Using the unnamed code at the PBEsol level, we obtain the substitution energy and distance to the site's neighbours for 8 copper-doped crystals that contain oxygen. The table below summarizes them.

| crystal | crystal structure | defect | substitution energy (eV) | mean distance to neighbours (Å) |
|---|---|---|---|---|
| HfSiO4 | I4_1/amd | Cu-doped, cell of 48 atoms | 13.36 | 2.232 |
| CdO | rock salt | Cu-doped, cell of 32 atoms | 1.77 | 2.199 |
| NiO | R-3m | Cu-doped, cell of 28 atoms | 0.47 | 2.124 |
| MgTa2O6 | P4_2/mnm | Cu-doped, cell of 36 atoms | 5.35 | 2.099 |
| Mg3Zn2CdO6 | P31m | Cu-doped, cell of 36 atoms | 2.70 | 1.969 |
| CoPtO2 | R-3m | Cu-doped, cell of 28 atoms | 0.17 | 1.955 |
| Pt2PbO4 | P-1 | Cu-doped, cell of 28 atoms | 0.17 | 1.922 |
| CoPdO2 | R-3m | Cu-doped, cell of 28 atoms | 0.09 | 1.914 |

Among these crystals, Cu-doped HfSiO4 has the largest distance to the site's neighbours, 2.232 Å, and Cu-doped CoPdO2 the smallest, 1.914 Å. The distance to the site's neighbours and the substitution energy largely move together: where the distance to the site's neighbours is larger, the substitution energy is usually higher too. One exception concerns Cu-doped CdO and Cu-doped MgTa2O6: Cu-doped CdO has the larger distance to the site's neighbours, 2.199 Å compared with 2.099 Å, but its substitution energy, 1.77 eV, is lower than the 5.35 eV of Cu-doped MgTa2O6. Likewise, Cu-doped NiO reaches a larger distance to the site's neighbours than Cu-doped Mg3Zn2CdO6 (2.124 Å versus 1.969 Å) and still has a lower substitution energy, with 0.47 eV against 2.70 eV.